# Density and volume per atom of crystals that contain magnesium

We calculated the density and volume per atom of 9 crystals that contain magnesium with PET-OMat-S, using UPET 0.3.1. The results are collected in the table.

```
crystal               density (g/cm³)  volume per atom (Å³)
LiMg2 (P-6m2)                   1.425                 21.57
Mg6AsP3 (R-3m)                  2.330                 22.36
LiMg2Ga (Heusler)               2.818                 18.46
MgSiP2 (R-3m)                   2.839                 16.72
MgSc2C2 (P-6m2)                 2.914                 15.76
Mg2Ni (antifluorite)            3.115                 19.07
Mg3Zn3P4 (P-43m)                3.257                 20.03
Mg3Cd2O5 (I-4m2)                4.470                 14.03
MgZn4O5 (P3m1)                  4.908                 12.38
```

At the top of the range for volume per atom was Mg6AsP3 with 22.36 Å³. At the bottom was MgZn4O5 with 12.38 Å³. In most cases, the crystals with the larger volume per atom showed the lower density.

An exception to this was found in Mg3Zn3P4 compared with MgSiP2: 20.03 Å³ against 16.72 Å³ for the volume per atom, which is larger for Mg3Zn3P4, but 3.257 g/cm³ against 2.839 g/cm³ for the density, which is higher for Mg3Zn3P4. For Mg3Zn3P4 the volume per atom was larger than for MgSiP2, yet the density was higher. This followed from the mean atomic mass, which was 39 u for Mg3Zn3P4 and 29 u for MgSiP2.